Change in volume per atom, substitution energy and distance to the site's neighbours for point defects in crystals that contain nickel

This table holds calculated change in volume per atom, substitution energy and distance to the site's neighbours for 6 point defects in crystals that contain nickel. The method was PET-OMat-S, and the program was UPET 0.3.1.

| crystal | crystal structure | defect | change in volume (%) | substitution energy (eV) | mean distance to neighbours (Å) |
|---|---|---|---|---|---|
| Ta2Ni | I4/mcm | Fe-doped, cell of 24 atoms | 0.000 | 0.27 | 2.58 |
| AlNi7 | Fm-3m | Zn-doped, cell of 32 atoms | 0.109 | 1.14 | 2.50 |
| ZrNi4Sn | F-43m | Sb-doped, cell of 24 atoms | 0.254 | 0.33 | 2.92 |
| Ni2Ge | P6_3/mmc | As-doped, cell of 36 atoms | 0.271 | 0.38 | 2.54 |
| TaNi3 | Pmmn | Hf-doped, cell of 32 atoms | 0.597 | -0.45 | 2.64 |
| CoNiCu2 | P4mm | Ir-doped, −3.6% biaxial strain in the (001) plane, cell of 36 atoms | 0.669 | 0.75 | 2.53 |

The change in volume per atom is largest for Ir-doped CoNiCu2 and smallest for Fe-doped Ta2Ni. The two values are 0.669 % and 0.000 %. The change in volume per atom gives no useful guide to the distance to the site's neighbours for these crystals. Defect energies here are for neutral defects. Atoms are exchanged with the pure elements.